Point defects in crystals that contain chlorine: calculated gap between filled and empty levels, maximum atomic spin moment and defect formation energy

For 8 point defects in crystals that contain chlorine, the table reports gap between filled and empty levels, maximum atomic spin moment and defect formation energy. All entries come from PBEsol calculations run in VASP 6.6.1.

| crystal | crystal structure | defect | gap between filled and empty levels (eV) | max. spin moment of an atom (μB) | defect formation energy (eV) |
|---|---|---|---|---|---|
| Cs5Br2Cl3 | Cmmm | Br vacancy, cell of 29 atoms | 0.000 | 0.022 | 4.18 |
| CdHClO | P6_3mc | Cd vacancy, cell of 31 atoms | 0.000 | 0.275 | 5.75 |
| Sr2NCl | R-3m | Sr vacancy, +1% biaxial strain in the (0001) plane, cell of 27 atoms | 0.182 | 0.356 | 4.43 |
| Cs2PdCl4 | P4/mmm | Cl vacancy, cell of 27 atoms | 0.636 | 0.595 | 2.51 |
| WPCl | – | P-on-Cl antisite, sheet, cell of 36 atoms | 0.000 | 0.103 | 1.49 |
| Ba2TlPCl2 | P-6m2 | Tl-on-Ba antisite, cell of 24 atoms | 0.122 | 0.095 | 2.06 |
| Rb3Cr2Cl9 | P6_3/mmc | Cl vacancy (5-fold site), cell of 27 atoms | 0.439 | 3.505 | 2.27 |
| Na3Ag2Cl5 | Immm | Ag vacancy, cell of 29 atoms | 0.000 | 0.120 | 0.48 |

Sorting by maximum atomic spin moment shows a tendency: the larger the maximum atomic spin moment, the larger the gap between filled and empty levels, with some departures. The Cd vacancy in CdHClO and the Tl-on-Ba antisite in Ba2TlPCl2 run against this tendency: the Cd vacancy in CdHClO has the larger maximum atomic spin moment of the two (0.275 μB against 0.095 μB), yet its gap between filled and empty levels is smaller (0.000 eV against 0.122 eV). At 3.505 μB, the maximum atomic spin moment of the Cl vacancy in Rb3Cr2Cl9 is the largest listed. The Br vacancy in Cs5Br2Cl3 sits at the other end with 0.022 μB. Defect energies here are for neutral defects, with atoms exchanged with the pure elements.